The table below lists Poisson's ratio and volume per atom for 15 crystals that contain silver. All values are calculated, using SevenNet-0 in SevenNet.

```
crystal,Poisson's ratio,volume per atom (Å³)
Co2NiAg (P4mm),0.37,12.507
AlAgRhRu (F-43m),0.46,15.050
InNiCuAg (Pmmm),0.39,15.270
TaAgPt3 (Cm),0.40,16.269
NaAgF3 (cubic perovskite),0.42,16.415
TiAg3 (Cu3Au type),0.39,17.649
CuAg2Sn (P3m1),0.43,18.721
Cu3Ag3Au2Sn4 (P2/m),0.43,19.267
In3Ag5O4 (C2/m),0.41,19.575
YAgTeO (R3m),0.42,20.780
Ag2Te (Cmce),0.43,24.481
Ag2HgGeSe2S2 (Fmm2),0.40,25.803
GaInAg2Se4 (P222_1),0.38,27.429
Ag2HgGeSe4 (I-42m),0.41,27.719
Ga2CuAgTe3Se (P1),0.37,28.422
```

I see no clear link between Poisson's ratio and volume per atom in this table. Of all these crystals, Ga2CuAgTe3Se has the largest volume per atom and Co2NiAg the smallest. The values are 28.422 Å³ and 12.507 Å³.